Below, work function and density of states near the Fermi level for 13 films with (001) faces. All of it was calculated in VASP at the LDA level. Structure relaxation was done first, with PBEsol, and the values here build on those structures.

```
crystal	crystal structure	film	work function (eV)	DOS within 0.2 eV of the Fermi level (states/eV per atom)
Pt2Rh3(001)	–	9 Å, Pt at the surface	5.94	1.5
Ti2Zn(001)	–	11 Å, Ti at the surface	4.26	1.4
Fe(001)	fcc	6.8 Å	5.11	1.1
Mo(001)	–	11 Å, Mo at the surface	4.25	1.0
Co3Se3S(001)	–	11 Å, S at the surface	5.52	0.9
Al3Fe2(001)	I4/mmm	14.2 Å	3.39	0.8
LaMg2Ni(001)	Cmcm	8.2 Å	3.38	0.7
ThGe2(001)	–	10 Å, Th at the surface	3.78	0.6
CoNiSiGe(001)	P2_1/m	17.6 Å	4.69	0.5
AuSn4(001)	Ccce	12.9 Å	4.42	0.5
Sn4S5(001)	I4/m	11.1 Å	4.82	0.5
Al2Cu3(001)	C2/m	5.2 Å	4.78	0.3
HfC(001)	rock salt	20.7 Å	4.41	0.1
```

Pt2Rh3(001) has the highest density of states near the Fermi level in the table, 1.5 states/eV per atom, while HfC(001) has the lowest, 0.1 states/eV per atom. Knowing the density of states near the Fermi level here tells you little about the work function.